This screening covered 16 crystals that contain aluminium. Their minimum direct gaps were computed with optB86b-vdW in VASP 6.6.1 and are collected in the table. All calculations start from structures previously relaxed with r2SCAN. The mean atomic mass depends only on the formula, so it is not a result of the calculations.

```
crystal      structure  mean atomic mass (u)  minimum direct gap (eV)
Al2O3             R-3c                  20.4                      6.4
Al5GaN6           P3m1                  24.1                      3.3
ZrAl2PbO6          R32                  44.8                      2.8
GaAlN2             R3m                  31.2                      2.8
Al5GaP6           P3m1                  32.5                      2.2
Al3As2P         Cmc2_1                  43.6                      2.0
ZnAlGaSe4          I-4                  68.3                      1.9
MgAl2SnO6          R32                  29.3                      1.7
Zn2AlInO5     P6_3/mmc                  39.2                      1.7
AlInP2           P-4m2                  50.9                      1.4
YSc2AlN4           R3m                  32.7                      1.3
AlIn2Cu3O6        C2/m                  45.3                      0.9
Al2GaIn5Te8         C2                 107.4                      0.8
Ga3AlAs4         I-42m                  67.0                      0.8
AlGa2As3          P3m1                  65.2                      0.7
AlInCd2O5     P6_3/mmc                  49.6                      0.6
```

The largest minimum direct gap in the table, 6.4 eV, is found for Al2O3. At the other end, AlInCd2O5 has the smallest minimum direct gap, 0.6 eV. Crystals with a higher mean atomic mass tend to have a smaller minimum direct gap, though not without exceptions. ZrAl2PbO6 goes against the trend when set beside MgAl2SnO6. Its mean atomic mass is higher, 44.8 u against 29.3 u, while its minimum direct gap is larger, 2.8 eV against 1.7 eV. If we split the table into crystals that contain indium and those that do not, the 5 in the first group have a mean minimum direct gap of 1.1 eV and the rest a mean of 2.4 eV.